### Maximum atomic spin moments of crystals of space group P-3m1

In this experiment 10 crystals of space group P-3m1 were calculated with PBE in SIESTA, and their maximum atomic spin moments are set out below. No relaxation was performed at this stage. The structures had already been relaxed with PBE+D3(BJ). The column of mean atomic mass derives from the formula alone, not from the calculations.

```json
[
  {"crystal": "TiVS4", "max. spin moment of an atom (μB)": 0.77, "mean atomic mass (u)": 37.8},
  {"crystal": "ZrVS4", "max. spin moment of an atom (μB)": 1.14, "mean atomic mass (u)": 45.1},
  {"crystal": "VMoS4", "max. spin moment of an atom (μB)": 0.79, "mean atomic mass (u)": 45.9},
  {"crystal": "VBrN", "max. spin moment of an atom (μB)": 0.86, "mean atomic mass (u)": 48.3},
  {"crystal": "VSnS4", "max. spin moment of an atom (μB)": 0.72, "mean atomic mass (u)": 49.6},
  {"crystal": "HfVS4", "max. spin moment of an atom (μB)": 1.13, "mean atomic mass (u)": 59.6},
  {"crystal": "VWS4", "max. spin moment of an atom (μB)": 0.79, "mean atomic mass (u)": 60.5},
  {"crystal": "ZrVSe2S2", "max. spin moment of an atom (μB)": 1.31, "mean atomic mass (u)": 60.7},
  {"crystal": "VReS4", "max. spin moment of an atom (μB)": 0.64, "mean atomic mass (u)": 60.9},
  {"crystal": "VSnSe4", "max. spin moment of an atom (μB)": 1.40, "mean atomic mass (u)": 80.9}
]
```

Whether the mean atomic mass is high or low tells little about the maximum atomic spin moment of these crystals. VSnSe4 shows the largest maximum atomic spin moment in the table (1.40 μB), VReS4 the smallest (0.64 μB). HfVS4 and VWS4 have almost the same mean atomic mass (59.6 u and 60.5 u) but a clearly different maximum atomic spin moment (1.13 μB and 0.79 μB).